**Calculated shear modulus, bulk modulus, elastic constant C11 and elastic constant C44 of crystals that contain aluminium**

For 13 crystals that contain aluminium, the table shows shear modulus, bulk modulus, elastic constant C11 and elastic constant C44. These are results of SevenNet-0 calculations run in SevenNet 0.13.0.

| crystal | structure | shear modulus (GPa) | bulk modulus (GPa) | C11 (GPa) | C44 (GPa) |
|---|---|---|---|---|---|
| BaAl2AuGe | I4mm | 16 | 53.8 | 82.67 | 18 |
| Al2GaSb2As | P3m1 | 20 | 49.8 | 76.49 | 18 |
| Al5Co4Ni | P4/m | 69 | 182.0 | 273.02 | 99 |
| BaAlBO3F2 | P-62c | 34 | 67.0 | 139.18 | 32 |
| Al3Ga2As4P | R3m | 32 | 67.5 | 115.82 | 29 |
| Al2Co5 | R-3m | 55 | 217.6 | 370.16 | 63 |
| AlCu2Mo | F-43m | 18 | 169.3 | 170.87 | 56 |
| Al4CoNiRu2 | R-3m | 50 | 196.8 | 275.95 | 42 |
| AlGa3In2Sb6 | P3m1 | 14 | 39.6 | 56.49 | 13 |
| Ca2Al3As3 | P4mm | 7 | 51.2 | 64.54 | 4 |
| ScZnAlO4 | R3m | 63 | 166.3 | 250.65 | 60 |
| Al2Ga4SbN5 | P3m1 | 33 | 87.2 | 210.80 | 13 |
| Al3CoNiPt | P4mm | 27 | 169.2 | 179.82 | 41 |

Crystals with a higher elastic constant C11 mostly have a higher bulk modulus as well. ScZnAlO4 goes against this. Its elastic constant C11 is higher than that of AlCu2Mo (250.65 GPa against 170.87 GPa), yet its bulk modulus is lower (166.3 GPa against 169.3 GPa). Mean elastic constant C11: 274.74 GPa for the 4 crystals that contain cobalt, 129.72 GPa for the rest.